For 18 crystals that contain ruthenium, we calculated elastic constant C12, formation energy and maximum zone-centre phonon frequency without LO shift with MACE-MPA-0 as implemented in MACE, and the results are collected below.

| crystal | C12 (GPa) | formation energy (eV/atom) | max. phonon at Γ, no LO shift (cm⁻¹) |
|---|---|---|---|
| HfRu2PbO6 (P4/mmm) | 112.4 | -1.2755 | 766.9 |
| NbRuN2 (P-6) | 388.3 | -0.3512 | 518.5 |
| RuBiO3 (R3c) | 155.2 | -1.1020 | 466.2 |
| Hf2RuC (P6_3/mmc) | 100.5 | -0.6375 | 457.0 |
| RuSi (P2_13) | 142.6 | -0.6536 | 418.3 |
| Al3CuRu (I4mm) | 125.9 | -0.4327 | 386.0 |
| Ta3Ru3SiGe2 (P-6) | 196.8 | -0.4545 | 379.7 |
| TaAlRu2 (P4/mmm) | 174.1 | -0.6735 | 351.8 |
| Ni3RuSi8 (R-3m) | 132.0 | -0.3548 | 337.9 |
| Zr2Ru2AsP (P-6) | 145.0 | -0.9757 | 317.5 |
| TaAlAgRu (F-43m) | 194.2 | -0.1001 | 235.3 |
| RhRu3 (P-6m2) | 206.3 | 0.0108 | 228.3 |
| NiPtRu6 (P-6m2) | 215.8 | 0.0681 | 228.1 |
| Ta4NiRu (I422) | 209.8 | -0.1995 | 227.1 |
| TiCo3Ru3Mo (P4mm) | 168.9 | -0.1080 | 219.7 |
| Pt2Ru3 (P-3m1) | 271.9 | 0.6456 | 212.0 |
| TiRu6Mo (P-6m2) | 185.7 | -0.1442 | 199.4 |
| TaNb2Ru9 (P-3m1) | 184.4 | -0.1410 | 188.6 |

On the whole, the elastic constant C12 follows the formation energy: a crystal with a higher formation energy usually has a higher elastic constant C12. Look at Ni3RuSi8 and TaAlRu2 to see that the rule is not strict: Ni3RuSi8 has a higher formation energy (-0.3548 eV/atom against -0.6735 eV/atom), but a lower elastic constant C12 (132.0 GPa against 174.1 GPa).